# Calculated minimum direct gaps of crystals that contain phosphorus

For 6 crystals that contain phosphorus, the minimum direct gaps were calculated with MS2 using VASP 6.6.1, and the results are given in the following table. Before these calculations, the structures had been relaxed using LDA. No calculation was needed for the mean atomic mass, which was derived from the formula of each crystal.

```
crystal,mean atomic mass (u),minimum direct gap (eV)
GaInP2 (P3m1),61.6,1.320
AlInAsP (Pm),61.9,1.402
Ga5As3P2 (I-4m2),63.5,1.546
Ga3In2As3P2 (R3m),72.6,0.970
GaInAsP (R3m),72.6,0.385
AlInSbP (Pm),73.6,0.466
```

The largest minimum direct gap in the table was that of Ga5As3P2 (1.546 eV), and the smallest was that of GaInAsP (0.385 eV). Crystals with a larger minimum direct gap tended to have a lower mean atomic mass. One exception was Ga5As3P2, whose minimum direct gap of 1.546 eV was larger than the 1.320 eV of GaInP2, while its mean atomic mass, 63.5 u, was higher than that of GaInP2, 61.6 u.

Not all of these crystals were necessarily accessible in practice. The calculations did not address this, and some structures were purely hypothetical.